**Table of shear modulus, elastic constant C13, band gap and Debye temperature for crystals of space group R-3m**

Below are 13 crystals of space group R-3m with their shear modulus, elastic constant C13, band gap and Debye temperature, each calculated with PBEsol using SIESTA.

\begin{tabular}{lrrrr}
\hline
crystal & shear modulus (GPa) & C13 (GPa) & band gap (eV) & elastic Debye temperature (K) \\
\hline
LiAlO2 & 110.09 & 28 & 6.17 & 934.60 \\
CdCN2 & 18.51 & 82 & 2.21 & 280.52 \\
Ca2PI & 23.73 & 22 & 1.59 & 283.09 \\
Ca2PBr & 23.45 & 22 & 1.53 & 309.58 \\
Ca2PCl & 24.12 & 23 & 1.43 & 354.88 \\
Ag2BrCl & 8.41 & 52 & 0.81 & 139.75 \\
AlP & 41.25 & 37 & 0.59 & 510.60 \\
Cu2BrCl & 12.33 & 61 & 0.57 & 189.79 \\
AlNi & 73.96 & 103 & 0.00 & 514.79 \\
ZnAg3 & 34.57 & 77 & 0.00 & 246.45 \\
MgPb & 15.17 & 32 & 0.00 & 161.67 \\
SrSi2 & 42.94 & 22 & 0.00 & 411.50 \\
CaLi4CdSn2 & 20.63 & 14 & 0.00 & 265.23 \\
\hline
\end{tabular}

The table reveals no clear link between the elastic constant C13 and the Debye temperature.